# Data brief: band gaps of crystals of space group R3

Below are band gaps of 8 crystals of space group R3. None of the values is measured. They were computed in VASP with r2SCAN+D3(BJ). The geometries are PBE+D3(BJ)-relaxed. The mean atomic mass column needs no calculation. The formula alone fixes it.

| crystal | mean atomic mass (u) | band gap (eV) |
|---|---|---|
| BiSbI6 | 137 | 2.4 |
| InSbI6 | 125 | 1.6 |
| Sn3SeS5 | 66 | 1.3 |
| Sn3Se5S | 87 | 0.7 |
| InBN2 | 38 | 0.0 |
| InBSb2 | 92 | 0.0 |
| InBP2 | 47 | 0.0 |
| InBAs2 | 69 | 0.0 |

Of the crystals listed, 4 contain boron. On average, their band gap is 0.0 eV. For the others it is 1.5 eV. The band gap and the mean atomic mass tend to rise together. Crystals with a larger band gap mostly have a higher mean atomic mass. Compare Sn3SeS5 with InBSb2. The band gap of Sn3SeS5 is larger, at 1.3 eV against 0.0 eV. The mean atomic mass of Sn3SeS5 is lower, at 66 u against 92 u. This breaks the trend.